Below, the table shows the work function and density of states near the Fermi level of 9 films with (100) faces, as we calculate them with TM in VASP. For the geometry, we rely on a prior relaxation with r2SCAN.

| crystal | crystal structure | film | work function (eV) | DOS within 0.2 eV of the Fermi level (states/eV per atom) |
|---|---|---|---|---|
| HfNbO4(100) | P-42_1m | 7.2 Å | 3.932 | 0.369 |
| ZnGaCuIr(100) | I-4m2 | 7.6 Å | 4.493 | 0.405 |
| Hf2TiN3(100) | P2_1/m | 10.8 Å | 3.979 | 0.408 |
| LaCuAuGe2(100) | I-4m2 | 8.5 Å | 3.919 | 0.449 |
| NbAl3(100) | I4/mmm | 9.6 Å | 4.395 | 0.451 |
| Sc2AlSi2(100) | P4/mbm | 13.1 Å | 3.575 | 0.456 |
| Ta2Ni3(100) | P4/nmm | 9.4 Å | 4.301 | 0.856 |
| Pd8Mo(100) | I4/mmm | 8.2 Å | 4.898 | 1.224 |
| Zr2Sb(100) | I4/mmm | 6.1 Å | 3.637 | 1.464 |

Pd8Mo(100) has the largest work function in the table (4.898 eV), and Sc2AlSi2(100) has the smallest work function (3.575 eV). We find no clear connection between the density of states near the Fermi level and the work function of these crystals.